# Table of minimum optical phonon frequency and longitudinal speed of sound, crystals of space group R-3

This table holds minimum optical phonon frequency and longitudinal speed of sound for 14 crystals of space group R-3, all calculated in SevenNet at the SevenNet-l3i5 level.

\begin{tabular}{lrr}
\hline
crystal & min. optical phonon at Γ (cm⁻¹) & longitudinal speed of sound (km/s) \\
\hline
Al3GaS6 & 101.8 & 6.1 \\
Y2ScAlO6 & 105.1 & 6.9 \\
ScAl3O6 & 166.8 & 9.3 \\
HfMnO3 & 105.0 & 5.3 \\
La2ZrPbO6 & 67.4 & 4.6 \\
Mg6TeSO12 & 95.1 & 7.6 \\
AlRuBi2O6 & 79.5 & 4.5 \\
La2HfPbO6 & 68.1 & 4.4 \\
Sr2LaTaO6 & 67.6 & 5.3 \\
Al3GaSe6 & 65.7 & 4.2 \\
ScAlIn2O6 & 107.5 & 6.7 \\
TaAg2SbO6 & 72.7 & 5.8 \\
ZnIn2SnO6 & 99.2 & 5.4 \\
La2TiPbO6 & 62.6 & 4.5 \\
\hline
\end{tabular}

Longitudinal speed of sound ranges from 4.2 km/s for Al3GaSe6 to 9.3 km/s for ScAl3O6. Minimum optical phonon frequency and longitudinal speed of sound tend to rise together: where minimum optical phonon frequency is higher, longitudinal speed of sound is usually higher.

An exception: HfMnO3 has a higher minimum optical phonon frequency than Mg6TeSO12 (105.0 cm⁻¹, 95.1 cm⁻¹), while its longitudinal speed of sound of 5.3 km/s is lower than the 7.6 km/s of Mg6TeSO12. Likewise, AlRuBi2O6 does not follow the tendency when set against Sr2LaTaO6. Its minimum optical phonon frequency is higher (79.5 cm⁻¹ compared with 67.6 cm⁻¹), and still its longitudinal speed of sound is lower (4.5 km/s compared with 5.3 km/s). Mean longitudinal speed of sound: 7.6 km/s for the 3 crystals that contain scandium, 5.2 km/s for the rest.